# Computed maximum gap near the Fermi level and defect formation energy for a set of copper vacancies

For 9 copper vacancies, the maximum gap near the Fermi level and defect formation energy were calculated with PBEsol using Quantum ESPRESSO 7.5, and the results are collected in the table below.

| crystal | crystal structure | defect | max. gap near the Fermi level (eV) | defect formation energy (eV) |
|---|---|---|---|---|
| Cu2AuI3 | P3m1 | Cu vacancy (site 2 of 4), cell of 35 atoms | 0.603 | −0.250 |
| CuH | wurtzite | Cu vacancy, cell of 47 atoms | 0.636 | 0.094 |
| Ga2CuAgSe4 | I-4 | Cu vacancy, cell of 31 atoms | 0.440 | 0.510 |
| Cu7AgO4 | P2/m | Cu vacancy (site 2 of 4), cell of 23 atoms | 0.547 | 0.630 |
| GaCuO2 | P6_3/mmc | Cu vacancy, cell of 31 atoms | 1.339 | 1.117 |
| AlInCu2O4 | R-3m | Cu vacancy, cell of 31 atoms | 1.109 | 1.167 |
| AlGaCu2O4 | P-3m1 | Cu vacancy, −1.2% biaxial strain in the (0001) plane, cell of 31 atoms | 1.745 | 1.170 |
| ScInCu2O4 | P-3m1 | Cu vacancy, cell of 31 atoms | 1.190 | 1.269 |
| Na3CuO2 | Ibam | Cu vacancy, cell of 23 atoms | 1.627 | 1.521 |

The defect formation energy ranges from −0.250 eV for the Cu vacancy in Cu2AuI3 to 1.521 eV for the Cu vacancy in Na3CuO2. Sorting the table by defect formation energy shows the maximum gap near the Fermi level generally increasing as well, with some exceptions. For the Cu vacancy in Ga2CuAgSe4 and the Cu vacancy in Cu2AuI3 the pattern is reversed: the Cu vacancy in Ga2CuAgSe4 has the higher defect formation energy (0.510 eV vs −0.250 eV) but the smaller maximum gap near the Fermi level (0.440 eV vs 0.603 eV). The comparison of the Cu vacancy in Cu7AgO4 with the Cu vacancy in CuH also runs counter to the trend. With 0.630 eV, the Cu vacancy in Cu7AgO4 has the higher defect formation energy (the value for the Cu vacancy in CuH is 0.094 eV), but its maximum gap near the Fermi level of 0.547 eV is smaller than the 0.636 eV obtained for the Cu vacancy in CuH. A near-identical defect formation energy, 1.167 eV for the Cu vacancy in AlInCu2O4 and 1.170 eV for the Cu vacancy in AlGaCu2O4, does not bring a similar maximum gap near the Fermi level. The values are 1.109 eV and 1.745 eV. Each defect is neutral, and its energy assumes that atoms are exchanged with the pure elements.